GPAW calculations with r2SCAN+D3(BJ) gave the density of states near the Fermi level and defect formation energy of the 10 point defects in crystals that contain tungsten tabulated below.

```
crystal    crystal structure                                           defect  DOS within 0.4 eV of the Fermi level (states/eV per atom)  defect formation energy (eV)
TiWMo2S8               P-6m2                 H interstitial, cell of 37 atoms                                                       0.29                          1.50
NbWSe4                 P-6m2      Se vacancy (next to 3 Nb), cell of 23 atoms                                                       0.22                          2.49
NbW3Se8                 Pmm2       Se vacancy (site 2 of 4), cell of 23 atoms                                                       0.18                          3.00
TiWSe2S2               P-6m2                S-on-W antisite, cell of 24 atoms                                                       0.47                          4.51
NbWS4                   Pmma                      W vacancy, cell of 23 atoms                                                       0.32                          4.86
NbW3Se6S2               P3m1        W vacancy (site 1 of 3), cell of 35 atoms                                                       0.41                          5.26
TaWSeS3                 P3m1                S-on-W antisite, cell of 24 atoms                                                       0.48                          5.82
NbW2MoS8                Pmm2  S-on-W antisite (site 1 of 2), cell of 24 atoms                                                       0.37                          5.84
TaW3S8                  Pmm2        W vacancy (site 3 of 3), cell of 23 atoms                                                       0.49                          6.58
Ta2WMoS8                Pmm2       Ta vacancy (site 1 of 2), cell of 23 atoms                                                       0.43                          6.64
```

The defect formation energy ranges from 1.50 eV for the H interstitial in TiWMo2S8 to 6.64 eV for the Ta vacancy in Ta2WMoS8. The defect formation energy mostly follows the density of states near the Fermi level, being higher in crystals whose density of states near the Fermi level is higher. The S-on-W antisite in TiWSe2S2 and the S-on-W antisite in NbW2MoS8 run against the tendency. The S-on-W antisite in TiWSe2S2 has the higher density of states near the Fermi level, 0.47 states/eV per atom against 0.37 states/eV per atom, yet the lower defect formation energy, 4.51 eV against 5.84 eV. The defect formation energy averages 6.35 eV among the 3 crystals that contain tantalum and 3.92 eV among the others.

The defects are neutral, and their energies refer to atoms exchanged with the pure elements.